Calculated surface energy, mean nearest-neighbour distance, electron affinity and band gap across films that contain selenium

Here are 11 films that contain selenium with their surface energy, mean nearest-neighbour distance, electron affinity and band gap. None of these numbers were measured. They come from PBEsol calculations run in VASP.

```
crystal,crystal structure,film,surface energy (J/m²),mean nearest-neighbour distance (Å),electron affinity (eV),band gap (eV)
Rb2Se(111),antifluorite,18.4 Å,0.15,3.440,1.30,1.794
Sc2TeSe2(100),I-4m2,8.2 Å,0.35,2.604,5.15,0.302
Sb2Te2Se(010),C2/m,8.4 Å,0.37,2.716,4.29,0.429
PdSeS(001),P2_1/c,5.8 Å,0.41,2.261,4.67,0.585
Pb2SeS(100),P4/nmm,4.3 Å,0.25,2.757,3.24,1.602
PdPtSe4(001),P2_1/c,5.9 Å,0.38,2.376,4.24,0.949
Cd3TeSeS(010),Cm,8.7 Å,0.31,2.554,4.16,1.482
Zn5Te2Se3(100),Imm2,6.2 Å,0.39,2.439,3.75,1.733
RuSe2(001),Pa-3,5.9 Å,1.15,2.387,4.41,0.470
Pb3TeSe2(001),Immm,13.2 Å,0.39,2.930,3.89,0.741
Pb5Te4Se(11-20),R-3m,4.5 Å,0.26,2.959,3.62,1.099
```

At the top for band gap stands Rb2Se(111), with 1.794 eV. At the bottom stands Sc2TeSe2(100), with 0.302 eV. Crystals with a larger electron affinity mostly have a smaller band gap. The rule is not strict, though. The tendency does not hold for PdSeS(001) and Sb2Te2Se(010). With 4.67 eV against 4.29 eV, PdSeS(001) has the larger electron affinity, but with 0.585 eV against 0.429 eV, its band gap is larger.